The table that follows gives calculated values of density of states near the Fermi level and distance to the site's neighbours for 17 point defects in crystals that contain silver. All calculations were run in Quantum ESPRESSO with PBE.

| crystal | crystal structure | defect | DOS within 0.4 eV of the Fermi level (states/eV per atom) | mean distance to neighbours (Å) |
|---|---|---|---|---|
| ScAg | CsCl type | Zr-doped, cell of 32 atoms | 1.0 | 2.98 |
| Ni4CuAgSn2 | R-3m | 25% Co, +1.6% biaxial strain in the (0001) plane | 0.7 | 2.81 |
| Zr5AgSb3 | P6_3/mcm | 10% Hf | 0.7 | 3.24 |
| TaCo2Ag | P4/mmm | 25% V | 0.6 | 2.65 |
| Al2NiAgRu | I4mm | Ir-doped, cell of 25 atoms | 0.4 | 2.70 |
| Ag | fcc | 3.7% Fe | 0.4 | 2.89 |
| HfGa2Ag | P4/mmm | 25% Pt | 0.4 | 2.88 |
| Sc2TiAgN4 | P-6m2 | 25% C | 0.4 | 2.22 |
| Al4Ni2AgRu | R-3m | 25% Si | 0.4 | 2.73 |
| Al2CuAg | P2/m | 25% Ge, +2.4% biaxial strain in the (001) plane | 0.3 | 2.83 |
| MgAg | P4/mmm | Au-doped, +1.5% biaxial strain in the (001) plane, cell of 32 atoms | 0.3 | 3.08 |
| MgAgSb | P4/nmm | Bi-doped, cell of 24 atoms | 0.3 | 3.12 |
| Ag5Hg | P3m1 | 10% Au | 0.3 | 2.96 |
| Cu5AgSn2 | Pmm2 | 25% Ga | 0.3 | 2.77 |
| CuAg2Sn | Pmm2 | 25% As | 0.3 | 2.89 |
| CuAg11Sn4 | Pmm2 | 25% Ge | 0.3 | 2.95 |
| Ag5Pb2O6 | P-31m | 25% As | 0.1 | 1.92 |

In this set, knowing the distance to the site's neighbours of a crystal says little about its density of states near the Fermi level.